Density of states near the Fermi level, defect formation energy and maximum shift of a host atom of point defects in crystals that contain hafnium

The following density of states near the Fermi level, defect formation energy and maximum shift of a host atom values were obtained from unnamed-code calculations with PBEsol. The set comprised 10 point defects in crystals that contain hafnium.

| crystal | crystal structure | defect | DOS within 0.4 eV of the Fermi level (states/eV per atom) | defect formation energy (eV) | max. shift of a host atom (Å) |
|---|---|---|---|---|---|
| Hf2Ta3C5 | R-3m | Ta vacancy (site 1 of 2), cell of 29 atoms | 0.275 | 7.3 | 0.086 |
| Th3HfPd12 | P-3m1 | Th vacancy (site 1 of 2), cell of 31 atoms | 0.302 | 4.9 | 0.236 |
| HfTiCN | R-3m | C interstitial, cell of 33 atoms | 0.311 | 4.9 | 0.671 |
| ZrHfTi2N4 | Pmmm | Hf vacancy, cell of 31 atoms | 0.387 | 4.0 | 0.123 |
| Hf3Al4C6 | R-3m | Al-on-Hf antisite (site 2 of 2), cell of 52 atoms | 0.154 | 4.0 | 0.032 |
| Hf2Cu | I4/mmm | Hf-on-Cu antisite, −0.8% biaxial strain in the (001) plane, cell of 27 atoms | 0.784 | 2.6 | 0.074 |
| Hf2CrCN2 | P3m1 | C-on-N antisite (next to 6 Hf), cell of 24 atoms | 0.260 | 1.8 | 0.025 |
| Zr4Hf4C3N5 | Cm | C vacancy (next to 3 Hf and 3 Zr), cell of 31 atoms | 0.269 | 1.5 | 0.086 |
| YZrHf2 | Pmm2 | Hf-on-Zr antisite, cell of 32 atoms | 0.962 | 0.0 | 0.014 |
| Hf2Ti3CN4 | R-3m | Hf-on-Ti antisite (site 1 of 2), cell of 40 atoms | 0.341 | 0.0 | 0.055 |

Crystals with a higher defect formation energy generally had a larger maximum shift of a host atom as well. Against the tendency, the Al-on-Hf antisite in Hf3Al4C6 shows a higher defect formation energy than the C vacancy in Zr4Hf4C3N5 (4.0 eV vs. 1.5 eV), while its maximum shift of a host atom is smaller (0.032 Å vs. 0.086 Å). Each defect was neutral, and the pure elements served as the reservoir for exchanged atoms in the energies.